Calculated density and volume per atom of crystals of two elements

Calculations with LDA in VASP gave the density and volume per atom of the 14 crystals of two elements in this table. The mean atomic mass follows directly from the formula and is not a calculated value.

| crystal | structure | mean atomic mass (u) | density (g/cm³) | volume per atom (Å³) |
|---|---|---|---|---|
| Be2C | antifluorite | 10.0 | 2.6 | 6.5 |
| VH | rock salt | 26.0 | 6.0 | 7.2 |
| MnO2 | P6_3/mmc | 29.0 | 4.4 | 11.0 |
| CuO | P4/mmm | 39.8 | 6.4 | 10.4 |
| AlNi3 | Fm-3m | 50.8 | 7.9 | 10.6 |
| SrMg | P-3m1 | 56.0 | 2.6 | 35.5 |
| CaGa2 | P6/mmm | 59.8 | 4.6 | 21.6 |
| PbC2 | I4/mmm | 77.1 | 7.3 | 17.6 |
| BaSr | Cmmm | 112.5 | 3.7 | 50.9 |
| BaTe | NiAs type | 132.5 | 5.3 | 41.6 |
| PtGe | Pnma | 133.9 | 14.0 | 15.9 |
| TaRu | Cmmm | 141.0 | 15.4 | 15.2 |
| SrTl3 | Cu3Au type | 175.2 | 10.5 | 27.7 |
| BaAu2 | P6/mmm | 177.1 | 11.1 | 26.5 |

As a tendency, the mean atomic mass is higher where the volume per atom is larger. The tendency does not hold for SrMg against TaRu. With a volume per atom of 35.5 Å³ against 15.2 Å³, SrMg still has a mean atomic mass of 56.0 u, which is lower than the 141.0 u of TaRu. The volume per atom ranges from 6.5 Å³ for Be2C to 50.9 Å³ for BaSr.